This table collects calculated values for 7 films that contain cadmium. The properties shown are minimum direct gap and electron affinity, and every value comes from PBEsol+D3(BJ) calculations in SIESTA 5.4.2.

```
crystal,crystal structure,film,minimum direct gap (eV),electron affinity (eV)
ZnCdO2(100),Pmn2_1,5.1 Å,1.130,4.57
Cd2HgS3(11-20),P3m1,8.3 Å,1.522,4.24
ZnCdSe2(11-20),R3m,8.3 Å,1.809,3.95
Cd2TeSe(100),Pmn2_1,6.7 Å,1.934,3.70
CdS(11-20),wurtzite,6.2 Å,2.271,3.73
Zn3Cd2S5(11-20),R3m,3.9 Å,2.878,3.41
CdZnS2(11-20),P3m1,3.9 Å,2.957,3.45
```

As a rule, crystals with a larger electron affinity have a smaller minimum direct gap, though the rule does not hold in every case. We can see an exception when we compare CdS(11-20) with Cd2TeSe(100). CdS(11-20) has the larger electron affinity (3.73 eV against 3.70 eV), and yet its minimum direct gap of 2.271 eV is larger than the 1.934 eV of Cd2TeSe(100). The 4 crystals that contain sulfur have a mean minimum direct gap of 2.407 eV, while the rest have a mean of 1.624 eV.